Point defects in crystals that contain oxygen and their calculated gap between filled and empty levels and maximum atomic spin moment

We calculated the gap between filled and empty levels and maximum atomic spin moment of 7 point defects in crystals that contain oxygen with PBE, using CP2K 2026.2, and the results are collected in the following table. Prior to these calculations, the geometries were relaxed with r2SCAN.

```
crystal     crystal structure                                      defect  gap between filled and empty levels (eV)  max. spin moment of an atom (μB)
MgCr2O4              I4_1/amd            H interstitial, cell of 29 atoms                                       0.3                               3.6
Sr2NiMoO6                I4/m                                     8.33% N                                       0.0                               1.6
YAlO3                     R32                                    12.5% Ti                                       0.8                               0.9
BaSr2Ti3O9              P-3m1  Ti vacancy (site 1 of 2), cell of 29 atoms                                       0.0                               0.7
Na2MgC2O6                 R-3                  Cl-doped, cell of 44 atoms                                       1.7                               0.6
Ta2O5                    C2/m                                    12.5% Sn                                       1.2                               0.6
Na3VO4                  I-42m                  Zr-doped, cell of 32 atoms                                       0.0                               0.2
```

A comparison of the maximum atomic spin moment with the gap between filled and empty levels reveals no clear trend for the crystals listed.